Table of elastic constant C11 and lattice parameter a for crystals of the Cu3Au type

Calculated values of elastic constant C11 and lattice parameter a for 9 crystals of the Cu3Au type follow. All runs used optB86b-vdW in VASP.

| crystal | C11 (GPa) | a (Å) |
|---|---|---|
| Ni3Pt | 295.67 | 3.628 |
| FeNi3 | 294.94 | 3.512 |
| ThSn3 | 101.16 | 4.728 |
| FePt3 | 318.95 | 3.887 |
| ScGa3 | 135.93 | 4.083 |
| ScSi3 | 132.25 | 3.963 |
| ScIr3 | 354.59 | 3.925 |
| ScAl3 | 179.63 | 4.091 |
| ScIn3 | 95.08 | 4.492 |

- The elastic constant C11 tends to be lower where the lattice parameter a is larger.
- Compare ScIr3 and FeNi3: the lattice parameter a is 3.925 Å against 3.512 Å, the elastic constant C11 354.59 GPa against 294.94 GPa, so ScIr3 combines a larger lattice parameter a with an elastic constant C11 that is higher.
- Series with one element replaced down its group: ScAl3 179.63 GPa, ScGa3 135.93 GPa, ScIn3 95.08 GPa. Each step lowers the elastic constant C11.